# Volume per atom and formation energy of crystals of space group Amm2, calculated

Calculated values of volume per atom and formation energy follow for 16 crystals of space group Amm2. Method: vdW-DF-cx. Program: SIESTA. The mean atomic mass is not a calculated result. It follows from the formula.

| crystal | mean atomic mass (u) | volume per atom (Å³) | formation energy (eV/atom) |
|---|---|---|---|
| BaSrTi2O6 | 41.7 | 12.3 | −3.5134 |
| Ni3Cu3Sn2 | 75.5 | 13.2 | −0.0573 |
| Ni5AgSn2 | 79.8 | 13.5 | −0.0204 |
| Ni5AuSn2 | 91.0 | 13.6 | −0.0541 |
| BaCaHf2O6 | 63.0 | 14.1 | −3.6783 |
| BaSrHf2O6 | 67.8 | 14.2 | −3.7462 |
| ZnGeO3 | 37.2 | 14.3 | −1.6186 |
| PbZrO3 | 69.3 | 14.6 | −2.7057 |
| HfWSi4 | 79.1 | 15.1 | −0.2564 |
| NaLaPb2O6 | 67.2 | 15.5 | −1.7348 |
| Ni3Ag3Sn2 | 92.1 | 15.5 | 0.1022 |
| ZnSnO3 | 46.4 | 16.7 | −1.4038 |
| WMoS6 | 59.0 | 20.4 | −0.4658 |
| TaVS5 | 56.0 | 23.1 | −0.6905 |
| WMoSe6 | 94.2 | 23.9 | 0.0028 |
| Al2In2SbP3 | 62.3 | 25.4 | −0.2628 |

In most cases, a higher mean atomic mass goes with a higher formation energy. The trend fails for BaSrHf2O6 and ZnSnO3. Of the two, BaSrHf2O6 has the higher mean atomic mass, at 67.8 u against 46.4 u. Yet its formation energy of −3.7462 eV/atom is lower than the −1.4038 eV/atom of ZnSnO3. The 3 crystals that contain barium have a mean formation energy of −3.6460 eV/atom. The others average −0.7050 eV/atom. The formation energy ranges from −3.7462 eV/atom for BaSrHf2O6 to 0.1022 eV/atom for Ni3Ag3Sn2.